Table of elastic constant C12, elastic constant C44, density and minimum optical phonon frequency, crystals of space group P-6

Calculation setup: PET-OMAD-S, code UPET 0.3.1. The table gives elastic constant C12, elastic constant C44, density and minimum optical phonon frequency for 15 crystals of space group P-6.

<table>
<tr><th>crystal</th><th>C12 (GPa)</th><th>C44 (GPa)</th><th>density (g/cm³)</th><th>min. optical phonon at Γ (cm⁻¹)</th></tr>
<tr><td>Ta2WN3</td><td>245</td><td>194</td><td>14.748</td><td>151.9</td></tr>
<tr><td>Pt6Si2Ge</td><td>228</td><td>76</td><td>16.421</td><td>25.6</td></tr>
<tr><td>Ta2VN3</td><td>225</td><td>190</td><td>11.956</td><td>160.8</td></tr>
<tr><td>Ta2NbN3</td><td>210</td><td>194</td><td>12.193</td><td>153.3</td></tr>
<tr><td>V3B3N8</td><td>177</td><td>55</td><td>3.700</td><td>133.0</td></tr>
<tr><td>Pd4SiGe</td><td>161</td><td>76</td><td>10.170</td><td>60.4</td></tr>
<tr><td>Pd6SiGe2</td><td>158</td><td>73</td><td>10.338</td><td>51.4</td></tr>
<tr><td>TaReMoP3</td><td>127</td><td>175</td><td>10.698</td><td>136.4</td></tr>
<tr><td>Sc3V3N8</td><td>124</td><td>22</td><td>3.333</td><td>66.4</td></tr>
<tr><td>TaNbMoP3</td><td>121</td><td>180</td><td>8.534</td><td>156.1</td></tr>
<tr><td>Zr3Si3N8</td><td>119</td><td>35</td><td>4.132</td><td>-141.7</td></tr>
<tr><td>TaVMoP3</td><td>112</td><td>191</td><td>8.238</td><td>169.5</td></tr>
<tr><td>Si3Pb3N8</td><td>83</td><td>49</td><td>7.119</td><td>-139.0</td></tr>
<tr><td>Ag3Pb3AsP2</td><td>61</td><td>29</td><td>9.397</td><td>49.8</td></tr>
<tr><td>Ge3Sn3N8</td><td>56</td><td>48</td><td>5.774</td><td>-111.6</td></tr>
</table>

As a rule, elastic constant C44 and density go up together here: a higher elastic constant C44 mostly comes with a higher density. The tendency breaks for TaVMoP3 and Pt6Si2Ge. Although the elastic constant C44 of TaVMoP3 (191 GPa) is higher than that of Pt6Si2Ge (76 GPa), the density of TaVMoP3 (8.238 g/cm³) is lower than that of Pt6Si2Ge (16.421 g/cm³). Another case of this kind concerns V3B3N8 and Ag3Pb3AsP2. Of the two, V3B3N8 has the higher elastic constant C44, 55 GPa as opposed to 29 GPa, whereas its density is lower: 3.700 g/cm³ against 9.397 g/cm³ for Ag3Pb3AsP2. With elastic constant C44 at 194 GPa and 191 GPa, Ta2WN3 and TaVMoP3 are almost equal there, yet their density differs: 14.748 g/cm³ against 8.238 g/cm³. The density of Pt6Si2Ge is the highest in the set (16.421 g/cm³), and that of Sc3V3N8 is the lowest (3.333 g/cm³). A negative phonon frequency here is the usual way of writing an imaginary one. It indicates that the structure is not stable in this form.